# Crystals of two elements: computed density of states near the Fermi level, bulk modulus and volume per atom

The calculations covered 11 crystals of two elements. They were done in the unnamed code with HSE06. The table records the density of states near the Fermi level, bulk modulus and volume per atom for each.

```
crystal   structure  DOS within 0.2 eV of the Fermi level (states/eV per atom)  bulk modulus (GPa)  volume per atom (Å³)
Al3Pt5         Cmmm                                                       0.25                 222                  14.5
NiMo3         Pm-3n                                                       0.76                 276                  14.1
AuBi      NiAs type                                                       0.38                  84                  25.5
RuO2         rutile                                                       0.18                 302                  10.2
V2Pd         P4/nmm                                                       0.63                 197                  13.7
Ti3Ru          Cmcm                                                       0.56                 161                  15.5
MoP2         Cmc2_1                                                       0.12                 196                  14.4
GaSb      rock salt                                                       0.51                  63                  23.6
VRh3     Cu3Au type                                                       0.38                 295                  13.2
Ni4W           I4/m                                                       0.52                 257                  11.3
CoAu3    Cu3Au type                                                       0.23                 144                  16.5
```

Bulk modulus and volume per atom tended to move in opposite directions. A higher bulk modulus usually came with a smaller volume per atom. Al3Pt5 went against this. Its bulk modulus was higher than that of V2Pd (222 GPa against 197 GPa). Yet its volume per atom was larger: 14.5 Å³ against 13.7 Å³. Of all the crystals, RuO2 reached the highest bulk modulus: 302 GPa. GaSb had the lowest bulk modulus: 63 GPa.